### Gap between filled and empty levels and defect formation energy of point defects in crystals that contain barium

The values in this table are calculated gap between filled and empty levels and defect formation energy for 7 point defects in crystals that contain barium, obtained with PBE as implemented in VASP.

<table>
<tr><th>crystal</th><th>crystal structure</th><th>defect</th><th>gap between filled and empty levels (eV)</th><th>defect formation energy (eV)</th></tr>
<tr><td>Ba4In2Te2S5</td><td>P4/mbm</td><td>S-on-Te antisite, cell of 26 atoms</td><td>2.13</td><td>-0.28</td></tr>
<tr><td>Ba2AlSbO6</td><td>P4/mmm</td><td>O vacancy (next to 2 Sb), cell of 29 atoms</td><td>0.09</td><td>3.28</td></tr>
<tr><td>BaTiO3</td><td>R3m</td><td>Ti vacancy, +1.2% biaxial strain in the (0001) plane, cell of 34 atoms</td><td>0.00</td><td>13.52</td></tr>
<tr><td>Ba2ZrTiO6</td><td>Fm-3m</td><td>O interstitial, cell of 31 atoms</td><td>2.30</td><td>1.49</td></tr>
<tr><td>BaBe3O4</td><td>P-62c</td><td>Be vacancy (4-fold site), cell of 63 atoms</td><td>0.00</td><td>7.91</td></tr>
<tr><td>BaPdF4</td><td>I4/mcm</td><td>Ba vacancy, cell of 23 atoms</td><td>0.00</td><td>9.58</td></tr>
<tr><td>BaSrF4</td><td>R-3m</td><td>Sr-on-Ba antisite, cell of 24 atoms</td><td>6.34</td><td>-0.21</td></tr>
</table>

The Ti vacancy in BaTiO3 has the highest defect formation energy, 13.52 eV, while the S-on-Te antisite in Ba4In2Te2S5 has the lowest, -0.28 eV. A higher defect formation energy is, as a rule, accompanied by a smaller gap between filled and empty levels. The O interstitial in Ba2ZrTiO6 and the S-on-Te antisite in Ba4In2Te2S5 go against this tendency. The defect formation energy of the O interstitial in Ba2ZrTiO6 is higher (1.49 eV against -0.28 eV), yet its gap between filled and empty levels is larger: 2.30 eV against 2.13 eV. Defect energies are for neutral defects, with atoms exchanged with the pure elements.